Young's modulus and elastic constant C11 calculated for crystals that contain sulfur

Calculated values of the Young's modulus and elastic constant C11 are reported for 15 crystals that contain sulfur. All calculations were performed with UPET 0.3.1 at the PET-OMat-S+D3(BJ) level. Whether all of these crystals can be synthesised is not established by calculations of this kind, and some are known only in theory.

| crystal | Young's modulus (GPa) | C11 (GPa) |
|---|---|---|
| Ca3Se2S (P-6m2) | 83.4 | 94.9 |
| HfSeS (P-3m1) | 69.7 | 126.1 |
| ZrHf2Se2S4 (P3m1) | 68.7 | 129.3 |
| As2Te2S (R-3m) | 62.7 | 115.5 |
| ZrSnSe2S2 (P-3m1) | 59.3 | 112.8 |
| MgZn2CdSe2S2 (P3m1) | 57.1 | 87.4 |
| MgS (zinc blende) | 50.0 | 73.0 |
| CdS (zinc blende) | 46.4 | 70.2 |
| AlGaIn2Se3S (P3m1) | 44.9 | 79.5 |
| GaTlS2 (P-6m2) | 43.0 | 77.9 |
| Cd2SeS (P-4m2) | 41.7 | 80.3 |
| GaIn3TeSeS2 (P3m1) | 40.8 | 70.7 |
| Cd4TeS3 (P-4m2) | 37.8 | 80.1 |
| ZnAgPS4 (I-4) | 37.6 | 53.8 |
| In4Se3S (R3m) | 32.4 | 63.3 |

Crystals with a higher Young's modulus tend to show a higher elastic constant C11 as well. An exception is provided by CdS and Cd4TeS3: CdS has the higher Young's modulus (46.4 GPa against 37.8 GPa), yet its elastic constant C11 is lower (70.2 GPa against 80.1 GPa). The trend is also broken by MgS and Cd2SeS, since the Young's modulus of MgS (50.0 GPa) is higher than that of Cd2SeS (41.7 GPa), while the elastic constant C11 of MgS (73.0 GPa) is lower than that of Cd2SeS (80.3 GPa). The mean elastic constant C11 is 71.2 GPa for the 3 members that contain indium and 91.8 GPa for the remainder of the set. The elastic constants C11 range from 53.8 GPa for ZnAgPS4 to 129.3 GPa for ZrHf2Se2S4.